### Results for crystals of space group R-3m that contain silicon: densities of states near the Fermi level

In this table you will find 10 crystals of space group R-3m that contain silicon. I computed their densities of states near the Fermi level with PBEsol, running VASP. I should add that the structures themselves were relaxed earlier with PBE, not with the method used for these values. The mean atomic mass is taken from the formula, so it is not a calculated result like the rest of the table.

```
crystal     mean atomic mass (u)  DOS within 0.2 eV of the Fermi level (states/eV per atom)
GaCu2Ag4Si                    82                                                       0.28
GaFe2Ag4Si                    80                                                       1.10
Mn2GaAg4Si                    80                                                       0.33
V2GaAg4Si                     79                                                       0.95
PdPtSi4                       69                                                       0.46
CoPtSi4                       61                                                       0.19
FePtSi4                       61                                                       0.41
FeCuSi4                       39                                                       0.35
FeCoSi4                       38                                                       0.60
FeNiSi4                       38                                                       0.42
```

The density of states near the Fermi level ranges from 0.19 states/eV per atom for CoPtSi4 up to 1.10 states/eV per atom for GaFe2Ag4Si. Knowing the density of states near the Fermi level of a crystal in this table tells us little about its mean atomic mass. If I average the density of states near the Fermi level over the 4 crystals that contain gallium, I get 0.67 states/eV per atom. For the rest the mean is 0.40 states/eV per atom. Keep in mind that some of these crystals exist only on paper, and calculations like these do not show which of them can be made.